### Calculated change in volume per atom, gap between filled and empty levels and maximum atomic spin moment of point defects in crystals that contain chromium

For 9 point defects in crystals that contain chromium, the change in volume per atom, gap between filled and empty levels and maximum atomic spin moment were determined by calculation. The method was PBEsol and the code was the unnamed code.

| crystal | crystal structure | defect | change in volume (%) | gap between filled and empty levels (eV) | max. spin moment of an atom (μB) |
|---|---|---|---|---|---|
| NaCrSe2 | R-3m | Te-doped, cell of 28 atoms | 1.82 | 0.711 | 2.83 |
| CrBO3 | R-3c | Fe-doped, cell of 40 atoms | -1.01 | 0.340 | 2.41 |
| Cr2O3 | R-3c | P-doped, cell of 40 atoms | 2.50 | 0.308 | 2.18 |
| Rb3Cr2Cl9 | P6_3/mmc | Re-doped, cell of 28 atoms | 0.34 | 0.294 | 2.55 |
| CrF2 | P2_1/c | 6.25% O, −1.2% biaxial strain in the (100) plane | -4.26 | 0.131 | 3.03 |
| CrCuS2 | R3m | Sn-doped, cell of 28 atoms | 3.09 | 0.041 | 2.51 |
| MnCr2O4 | spinel | Ge-doped, cell of 28 atoms | 0.17 | 0.000 | 3.75 |
| MgMnCr4Se8 | F-43m | Ti-doped, cell of 28 atoms | -0.14 | 0.000 | 4.03 |
| Sr2CrClO4 | Pbcm | Se-doped, cell of 32 atoms | -0.15 | 0.000 | 0.57 |

Values of the change in volume per atom range from -4.26 % for CrF2 with 6.25% O to 3.09 % for Sn-doped CrCuS2. The data provide no clear evidence of a correlation between the gap between filled and empty levels and the change in volume per atom.